For 9 crystals that contain nickel, the maximum zone-centre phonon frequency without LO shift and volume per atom were calculated with AM05 in SIESTA. The results are given in the following table.

| crystal | max. phonon at Γ, no LO shift (cm⁻¹) | volume per atom (Å³) |
|---|---|---|
| Cd2NiAuPb2 (F222) | 203.29 | 21.2 |
| LuNiSb (half-Heusler) | 212.81 | 19.5 |
| NiSb (NiAs type) | 288.41 | 17.0 |
| V2Ni (antifluorite) | 229.33 | 13.9 |
| Al2NiRh (Heusler) | 346.80 | 12.6 |
| InNi3 (I4/mmm) | 261.12 | 12.4 |
| Al2CoNi (Heusler) | 366.75 | 11.6 |
| Ni3Ge (Cu3Au type) | 301.69 | 11.0 |
| Ni3Si (Cu3Au type) | 328.49 | 10.4 |

The data indicate that maximum zone-centre phonon frequency without LO shift and volume per atom tend to move in opposite directions. A higher maximum zone-centre phonon frequency without LO shift is mostly accompanied by a smaller volume per atom. One exception is Al2NiRh, compared with Ni3Ge. Although the maximum zone-centre phonon frequency without LO shift of Al2NiRh is higher (346.80 cm⁻¹ against 301.69 cm⁻¹), its volume per atom (12.6 Å³) is larger than that of Ni3Ge (11.0 Å³). Of the crystals in the table, Al2CoNi has the highest maximum zone-centre phonon frequency without LO shift, at 366.75 cm⁻¹, and Cd2NiAuPb2 has the lowest, at 203.29 cm⁻¹.